Crystals that contain aluminium: minimum direct gaps

The following table collects minimum direct gaps for 10 crystals that contain aluminium. These are calculated values, obtained with PW91 using ABINIT. The crystal structures were relaxed beforehand with PBE, a different method from the one used for these values. The mean atomic mass follows from the formula alone, so it is not among the calculated results.

| crystal | minimum direct gap (eV) | mean atomic mass (u) |
|---|---|---|
| ScAlO3 (R3c) | 4.79 | 23.99 |
| Al3GaO6 (R-3) | 4.61 | 24.67 |
| Al2O3 (R3m) | 4.03 | 20.39 |
| GaAlN2 (P3m1) | 2.69 | 31.18 |
| GaAlN2 (P-4m2) | 2.65 | 31.18 |
| ScAlN2 (C2/m) | 2.45 | 24.99 |
| Sc2AlGaIn2N6 (Pm) | 1.72 | 41.69 |
| AlIn3O6 (R3) | 1.69 | 46.74 |
| AlGaInP3 (P3m1) | 0.95 | 50.74 |
| Sc3AlN4 (Cmmm) | 0.34 | 27.23 |

There is a tendency in the table for the mean atomic mass to be lower where the minimum direct gap is larger. We should not read too much into this tendency. For Sc2AlGaIn2N6 the minimum direct gap is 1.72 eV and for Sc3AlN4 it is 0.34 eV, so Sc2AlGaIn2N6 has the larger minimum direct gap. Its mean atomic mass, however, is higher, at 41.69 u against 27.23 u. On average, the minimum direct gap is 3.78 eV for the 4 crystals that contain oxygen and 1.80 eV for the rest. The minimum direct gap of ScAlO3, 4.79 eV, is the largest in the table, while that of Sc3AlN4, 0.34 eV, is the smallest.